### Maximum atomic spin moment and gap between filled and empty levels computed for a set of arsenic vacancies

For 7 arsenic vacancies, the maximum atomic spin moment and gap between filled and empty levels were calculated with r2SCAN using VASP 6.6.1, and the results are given below. The geometries had been relaxed with a different method, PBEsol, prior to these calculations.

| crystal | crystal structure | defect | max. spin moment of an atom (μB) | gap between filled and empty levels (eV) |
|---|---|---|---|---|
| Li6SbAs | R-3m | As vacancy, cell of 31 atoms | 0.021 | 0.00 |
| Al3As2P | I-4m2 | As vacancy, cell of 53 atoms | 0.045 | 0.00 |
| RbMg2AsSe | I-4m2 | As vacancy, −1% biaxial strain in the (001) plane, cell of 24 atoms | 0.048 | 0.14 |
| AlAs | Pa-3 | As vacancy, cell of 31 atoms | 0.061 | 0.00 |
| AlInAsP | Pmm2 | As vacancy, cell of 31 atoms | 0.061 | 0.23 |
| MgSnAs2 | I-42d | As vacancy, cell of 31 atoms | 0.119 | 0.06 |
| NaAs3H2O9 | P-1 | As vacancy (site 1 of 3), cell of 29 atoms | 0.871 | 1.92 |

Crystals with a larger gap between filled and empty levels mostly had a larger maximum atomic spin moment as well. The As vacancy in RbMg2AsSe and the As vacancy in AlAs did not follow this tendency. The As vacancy in RbMg2AsSe had the larger gap between filled and empty levels of the two (0.14 eV against 0.00 eV), but its maximum atomic spin moment of 0.048 μB was smaller than the 0.061 μB of the As vacancy in AlAs.